Below are minimum optical phonon frequency and formation energy for 18 crystals that contain hafnium. The values were computed with PBEsol, using VASP.

| crystal | structure | min. optical phonon at Γ (cm⁻¹) | formation energy (eV/atom) |
|---|---|---|---|
| ZrHfTi2O8 | C222 | -119 | -3.35 |
| SrHfSb2Te2 | P4mm | 51 | -0.76 |
| Li2HfF6 | P-31m | 157 | -3.49 |
| HfO2 | fluorite | 248 | -3.62 |
| ZrHfSn2O6 | Fm-3m | -201 | -2.47 |
| HfTiCO | R3m | 199 | -1.88 |
| Zr2Hf2CN3 | P-3m1 | 101 | -1.66 |
| KHfPBr2 | P-6m2 | 55 | -1.21 |
| Hf3Zn | Pmm2 | 53 | 0.02 |
| Hf2Ni | antifluorite | 151 | -0.01 |
| NaLaHf2O6 | I-42m | -116 | -3.36 |
| HfTi2C3 | Immm | 216 | -0.91 |
| ZrHfSO3 | Pmm2 | 67 | -2.92 |
| Hf3Si3N8 | P-6 | -107 | -1.28 |
| HfGeO4 | P2_12_12 | 103 | -2.64 |
| Hf2TiTaN4 | I-4m2 | 123 | -1.75 |
| HfZn3 | Cu3Au type | 114 | -0.20 |
| HfSiCN | R3m | 177 | -0.58 |

For these crystals, minimum optical phonon frequency and formation energy are not related in any evident way. The highest minimum optical phonon frequency belongs to HfO2, at 248 cm⁻¹. The lowest belongs to ZrHfSn2O6, at -201 cm⁻¹. Crystals that contain zirconium (4 of them) average -38 cm⁻¹ in minimum optical phonon frequency. The remaining crystals average 102 cm⁻¹.

A negative frequency in this table stands for an imaginary mode, which shows that the structure as given is not stable.